For 9 crystals of space group P-62m that contain iron, we calculated the shear modulus, elastic constant C11, elastic constant C13 and lattice parameter a with PET-OMat-S in UPET, and the results are collected below.

```
crystal     shear modulus (GPa)  C11 (GPa)  C13 (GPa)  a (Å)
CrFeCo2P2                107.65     323.98     119.11   5.73
FeCoP                    103.93     355.70     128.90   5.72
MnFeP                    100.12     298.94     137.39   5.92
VFeGe                     78.48     249.70     127.16   6.43
CrFeNi2P2                 76.05     273.27     150.13   5.81
FeMoGe                    71.94     251.42     134.89   6.13
Fe6SiGe2                  50.46     224.32     108.93   6.48
ZrHfAl2Fe2                43.79     188.73     123.85   6.95
MnFeSb                    18.95     123.35      89.43   6.84
```

Of all the entries, ZrHfAl2Fe2 comes out with the largest lattice parameter a (6.95 Å) and FeCoP with the smallest lattice parameter a (5.72 Å). There is a general tendency here: where the elastic constant C11 is higher, the lattice parameter a is usually smaller. This does not hold for MnFeP and CrFeNi2P2. The elastic constant C11 of MnFeP is higher (298.94 GPa against 273.27 GPa), but its lattice parameter a of 5.92 Å is larger than the 5.81 Å of CrFeNi2P2. These results say nothing about whether every crystal here can actually be made. Some are known only from calculations.